Below are net spin moment per atom and density of states near the Fermi level of 9 films that contain cobalt. All values come from LDA calculations run in FLEUR MaX-R8.1. Geometries come from an earlier relaxation with PBE.

```json
[
  {"crystal": "TiCo(110)", "crystal structure": "–", "film": "8 Å, Ti at the surface", "net moment per atom (μB)": 0.000, "DOS within 0.2 eV of the Fermi level (states/eV per atom)": 0.918},
  {"crystal": "Co2Rh(010)", "crystal structure": "Immm", "film": "7.2 Å", "net moment per atom (μB)": 1.416, "DOS within 0.2 eV of the Fermi level (states/eV per atom)": 1.702},
  {"crystal": "FeCo2(0001)", "crystal structure": "CdI2 type", "film": "12.3 Å", "net moment per atom (μB)": 1.864, "DOS within 0.2 eV of the Fermi level (states/eV per atom)": 1.482},
  {"crystal": "Co2Rh3Ir(100)", "crystal structure": "–", "film": "13 Å, Co at the surface", "net moment per atom (μB)": 0.639, "DOS within 0.2 eV of the Fermi level (states/eV per atom)": 1.442},
  {"crystal": "Co2Ru(0001)", "crystal structure": "CdI2 type", "film": "6.2 Å", "net moment per atom (μB)": 0.834, "DOS within 0.2 eV of the Fermi level (states/eV per atom)": 1.613},
  {"crystal": "Co2Pt5Mo3(100)", "crystal structure": "–", "film": "11 Å, Co at the surface", "net moment per atom (μB)": 0.363, "DOS within 0.2 eV of the Fermi level (states/eV per atom)": 1.132},
  {"crystal": "TiAlCo2(110)", "crystal structure": "–", "film": "8 Å, Al at the surface", "net moment per atom (μB)": 0.000, "DOS within 0.2 eV of the Fermi level (states/eV per atom)": 0.935},
  {"crystal": "BeCo(110)", "crystal structure": "CsCl type", "film": "11.0 Å", "net moment per atom (μB)": 0.222, "DOS within 0.2 eV of the Fermi level (states/eV per atom)": 1.069},
  {"crystal": "CoRu3(10-10)", "crystal structure": "–", "film": "9 Å, Co at the surface", "net moment per atom (μB)": 0.387, "DOS within 0.2 eV of the Fermi level (states/eV per atom)": 1.377}
]
```

In most cases a larger net spin moment per atom comes with a higher density of states near the Fermi level. Not every pair follows this. For FeCo2(0001) the net spin moment per atom is 1.864 μB, for Co2Rh(010) it is 1.416 μB, yet the density of states near the Fermi level of FeCo2(0001), at 1.482 states/eV per atom, is lower than the 1.702 states/eV per atom of Co2Rh(010).